### A table of maximum gap near the Fermi level, outward shift of the neighbours and defect formation energy for point defects in crystals that contain tellurium

We start with 10 point defects in crystals that contain tellurium. Their maximum gap near the Fermi level, outward shift of the neighbours and defect formation energy were calculated with PBE in the unnamed code, and the table shows the results.

| crystal | crystal structure | defect | max. gap near the Fermi level (eV) | mean outward shift of neighbours (Å) | defect formation energy (eV) |
|---|---|---|---|---|---|
| Zn4Cd4Te7S | Cm | Cd vacancy (site 3 of 4), cell of 31 atoms | 0.789 | -0.2 | 2.18 |
| ZnTe | zinc blende | Te vacancy, cell of 31 atoms | 1.407 | -0.1 | 2.03 |
| Ge4Te3S | Cm | Ge-on-S antisite, cell of 32 atoms | 0.256 | 0.0 | 1.47 |
| MgZn2CdTe4 | P-4m2 | Cd-on-Te antisite (next to 2 Cd and 2 Zn), cell of 32 atoms | 0.774 | 0.0 | 2.94 |
| Cu3TeS3Cl | Cm | Cu vacancy (site 1 of 2), +0.5% biaxial strain in the (11-20) plane, cell of 31 atoms | 0.760 | 0.0 | 0.49 |
| MgZnCdTe3 | P3m1 | Cd-on-Te antisite (next to 3 Mg and 1 Zn), cell of 24 atoms | 0.813 | 0.1 | 3.74 |
| ZnCdTe2 | R3m | Cd-on-Te antisite (next to 1 Cd and 3 Zn), cell of 28 atoms | 0.887 | 0.1 | 3.11 |
| Ge3SnTe2Se2 | Pm | Te-on-Se antisite (3-fold site), cell of 32 atoms | 0.291 | 0.1 | 0.37 |
| MgCd3HgTe5 | Imm2 | Te-on-Cd antisite (site 2 of 3), cell of 30 atoms | 0.566 | 0.2 | 2.06 |
| Bi3SbTe6 | – | Bi vacancy (site 1 of 3), sheet, cell of 19 atoms | 0.713 | 0.3 | 1.94 |

Of all the crystals in the table, the Te vacancy in ZnTe has the largest maximum gap near the Fermi level, at 1.407 eV, and the Ge-on-S antisite in Ge4Te3S the smallest maximum gap near the Fermi level, at 0.256 eV. As a rule, though not without exceptions, the crystals whose defect formation energy is higher also have a larger maximum gap near the Fermi level.

One exception is worth pointing out: the Cd-on-Te antisite in MgZn2CdTe4 has a higher defect formation energy than the Te vacancy in ZnTe (2.94 eV against 2.03 eV), but its maximum gap near the Fermi level is smaller, 0.774 eV compared with 1.407 eV. A similar defect formation energy does not guarantee a similar maximum gap near the Fermi level. The Te vacancy in ZnTe has 2.03 eV and the Te-on-Cd antisite in MgCd3HgTe5 has 2.06 eV, yet their maximum gap near the Fermi level values are 1.407 eV and 0.566 eV. The 5 crystals that contain zinc have a mean maximum gap near the Fermi level of 0.934 eV, while the rest average 0.517 eV. We treat every defect as neutral, and the defect energies assume that atoms are exchanged with the pure elements.